Listed here are 8 crystals that contain zirconium together with their Young's modulus, minimum optical phonon frequency, bulk modulus and maximum zone-centre phonon frequency without LO shift, each calculated with MACE-MPA-0 in MACE 0.3.16.

| crystal | structure | Young's modulus (GPa) | min. optical phonon at Γ (cm⁻¹) | bulk modulus (GPa) | max. phonon at Γ, no LO shift (cm⁻¹) |
|---|---|---|---|---|---|
| CaZrSO2 | P4/mmm | 104.65 | -231.38 | 77.2 | 471 |
| ZrNbNi4Si4 | Cmmm | 213.56 | 85.65 | 176.5 | 477 |
| ZrTiNbN3 | Imm2 | 242.81 | 61.05 | 267.4 | 484 |
| MgZr2O5 | Cmcm | 140.56 | 71.10 | 127.4 | 649 |
| ZrHfTa2O8 | Pmmm | 190.25 | 42.74 | 219.9 | 662 |
| ThZr2O6 | C2/m | 150.40 | 92.85 | 129.2 | 667 |
| Zr2Ta5C7 | C2/m | 545.18 | 98.55 | 352.5 | 687 |
| Mg2ZrO4 | spinel | 140.20 | 135.81 | 131.1 | 689 |

The highest Young's modulus in the table belongs to Zr2Ta5C7, at 545.18 GPa. The lowest belongs to CaZrSO2, at 104.65 GPa. On the whole, the Young's modulus is higher where the bulk modulus is higher, though the tendency is not strict. The tendency does not hold for ZrHfTa2O8 and ZrNbNi4Si4. Although the bulk modulus of ZrHfTa2O8 is higher (219.9 GPa, compared with 176.5 GPa), its Young's modulus of 190.25 GPa is lower than the 213.56 GPa of ZrNbNi4Si4. Negative values in the phonon table denote imaginary frequencies. Their presence indicates that the structure is not stable in this form.